### Crystals of space group P-43m: volume per atom and band gap

For 14 crystals of space group P-43m, the volume per atom and band gap given here were computed at the PBEsol+D3 level using SIESTA.

| crystal | volume per atom (Å³) | band gap (eV) |
|---|---|---|
| AlIn3As4 | 26.70 | 0.3 |
| Al3BAs4 | 20.41 | 0.7 |
| AlB3P4 | 13.79 | 0.9 |
| Ga3InAs4 | 23.96 | 0.2 |
| Cd4SeS3 | 25.05 | 1.1 |
| Ga4As3P | 22.01 | 0.9 |
| Cd4Se3S | 26.70 | 0.8 |
| Ga3BAs4 | 20.12 | 0.8 |
| Al3BP4 | 18.00 | 1.0 |
| Ga3AlAs4 | 22.73 | 0.9 |
| Si5C3 | 12.55 | 0.0 |
| Al4AsP3 | 21.05 | 1.1 |
| Al3InAs4 | 24.08 | 1.5 |
| GaAl3N4 | 10.64 | 3.3 |

No clear relation between the band gap and the volume per atom is apparent in this table. Of all entries, GaAl3N4 shows the largest band gap (3.3 eV). At the other end stands Si5C3, with 0.0 eV.